## Computed minimum direct gap, ionisation energy and electron affinity for a set of films with (11-20) faces

This entry collects the minimum direct gap, ionisation energy and electron affinity of 7 films with (11-20) faces. The values are results of PBE0@PBE calculations performed with GPAW. All structures used here were first relaxed with PBEsol.

| crystal | crystal structure | film | minimum direct gap (eV) | ionisation energy (eV) | electron affinity (eV) |
|---|---|---|---|---|---|
| NaNbO3(11-20) | R3c | 11.0 Å | 5.11 | 8.051 | 2.94 |
| ZnCdSeS(11-20) | P3m1 | 4.0 Å | 4.27 | 7.196 | 2.93 |
| MgZnSe2(11-20) | R3m | 8.2 Å | 3.98 | 7.037 | 3.06 |
| Li4PCl(11-20) | R-3m | 8.4 Å | 2.84 | 4.848 | 2.01 |
| Al2InAsP2(11-20) | P3m1 | 10.0 Å | 2.54 | 6.215 | 3.94 |
| Cd2PI(11-20) | P3m1 | 10.9 Å | 2.43 | 5.799 | 3.37 |
| NaSbTe2(11-20) | R-3m | 10.9 Å | 1.56 | 5.074 | 3.52 |

At the upper end of the range in minimum direct gap stands NaNbO3(11-20), with 5.11 eV. At the lower end stands NaSbTe2(11-20), with 1.56 eV. As a rule, the minimum direct gap and the ionisation energy rise together in this table, although individual crystals may depart from this. Compare Li4PCl(11-20) and Cd2PI(11-20): the minimum direct gap is larger for Li4PCl(11-20) (2.84 eV against 2.43 eV), whereas the ionisation energy of Li4PCl(11-20) is lower (4.848 eV against 5.799 eV). This does not follow the tendency.